The table lists the transverse speed of sound, volume per atom and elastic constant C33 of 12 crystals of space group P3m1, all calculated with PET-OMat-S+D3(BJ) in UPET.

| crystal | transverse speed of sound (km/s) | volume per atom (Å³) | C33 (GPa) |
|---|---|---|---|
| Hg2TeS | 1.08 | 30.510 | 68.4 |
| Cd2HgS3 | 1.69 | 25.439 | 90.3 |
| Mg4Te3Se | 1.70 | 31.108 | 59.1 |
| GaIn2Sb3 | 1.87 | 32.980 | 81.5 |
| Mg6Te2Se3S | 1.89 | 27.407 | 66.6 |
| Zn2TeSe | 2.00 | 25.461 | 107.8 |
| ZnCdO2 | 2.02 | 14.274 | 186.9 |
| MgZnSe2 | 2.13 | 24.285 | 96.5 |
| CdZnS2 | 2.19 | 22.230 | 122.6 |
| Al3Ga3As5P | 3.10 | 22.395 | 144.1 |
| Al2GaP2N | 3.94 | 16.782 | 229.3 |
| ScAlGaN3 | 5.15 | 9.666 | 487.5 |

In most cases, a higher elastic constant C33 went with a smaller volume per atom. The tendency did not hold for GaIn2Sb3 and Mg6Te2Se3S. GaIn2Sb3 had an elastic constant C33 of 81.5 GPa and a volume per atom of 32.980 Å³, while Mg6Te2Se3S had 66.6 GPa and 27.407 Å³, so the higher elastic constant C33 came with the larger volume per atom. Averaged over the 3 crystals that contain aluminium, the volume per atom was 16.281 Å³. For the rest it was 25.966 Å³.